Using UPET 0.3.1 and PET-OMat-S, we determined the density and volume per atom of 21 crystals of space group R-3m. The table summarizes these results. The column for mean atomic mass followed from the composition alone and did not depend on the calculations.

```
crystal     density (g/cm³)  volume per atom (Å³)  mean atomic mass (u)
AgAu                   14.2                17.835                   152
AgInTe2                 7.2                27.700                   119
LaRh3                  10.1                18.406                   112
LiBiSe2                 6.3                24.614                    93
Co3Pd3Sn2              10.1                15.045                    92
CrFeRh4Ge2              9.9                13.953                    83
CsGa7                   5.4                23.994                    78
CdSnS2                  5.3                22.989                    74
ZnNiSe2                 6.7                17.380                    71
CrAuO2                  9.2                12.610                    70
KTlO2                   7.0                16.450                    69
Ni3Sn2S2                6.8                16.638                    68
Li4InAgSn2              5.4                18.607                    61
Zr2Hf3O10               8.8                10.988                    59
Fe3Co                   8.8                10.660                    57
Al2Co2Ag                6.7                13.877                    56
ScGaIn2N4               7.0                11.861                    50
MgSnO2                  5.6                12.985                    44
NaTiO2                  3.9                10.907                    26
Mg3ZnC4N8               2.8                11.149                    19
B                       2.5                 7.228                    11
```

The extremes of the volume per atom were 27.700 Å³ for AgInTe2 and 7.228 Å³ for B. Across the table, the volume per atom and the mean atomic mass mostly increased together. Against this tendency, the volume per atom of Li4InAgSn2 (18.607 Å³) exceeded that of CrFeRh4Ge2 (13.953 Å³), while the mean atomic mass of Li4InAgSn2, at 61 u, was lower than that of CrFeRh4Ge2, at 83 u. CsGa7 and AgAu also departed from the trend. Although the volume per atom of CsGa7 (23.994 Å³) was larger than that of AgAu (17.835 Å³), the mean atomic mass of CsGa7 was lower, at 78 u compared with 152 u.